For 13 crystals that contain gallium, the minimum direct gaps were calculated with PBEsol+D3 in GPAW 26.7.0. The values are collected in the following table. Before these calculations, all structures were relaxed with PBE. Unlike the other columns, the mean atomic mass is obtained from the formula rather than from the calculations.

```
crystal       structure  mean atomic mass (u)  minimum direct gap (eV)
Mg2Al3GaO8         C2/m                 23.38                      3.7
AlGaO3              R32                 28.94                      3.8
AlGaO3               R3                 28.94                      3.6
GaAlN2           Pmn2_1                 31.18                      2.8
GaAsO4           P3_121                 34.77                      3.1
AlGa2InO6            Cm                 37.72                      2.1
AlGa5N6            P3m1                 38.30                      2.0
Ga3InO6              Cm                 42.00                      1.6
Al2GaInCd2O8         Pm                 42.24                      0.9
Lu2AlGaO6            Cm                 54.26                      2.9
GaAlAs2            P3m1                 61.64                      0.6
GaAlAs2           P-4m2                 61.64                      0.8
Ga2Te3               Cc                104.45                      0.7
```

With 3.8 eV, the minimum direct gap of AlGaO3 (R32) is the largest in the table. That of GaAlAs2 (P3m1), 0.6 eV, is the smallest. A crystal with a higher mean atomic mass usually has a smaller minimum direct gap, with some exceptions. The comparison of Lu2AlGaO6 with AlGa5N6 departs from the trend: the mean atomic mass is 54.26 u for Lu2AlGaO6 and 38.30 u for AlGa5N6, but the minimum direct gap is 2.9 eV and 2.0 eV, so Lu2AlGaO6 has the larger value. The mean minimum direct gap is 2.7 eV among the 8 crystals that contain oxygen and 1.4 eV among the others.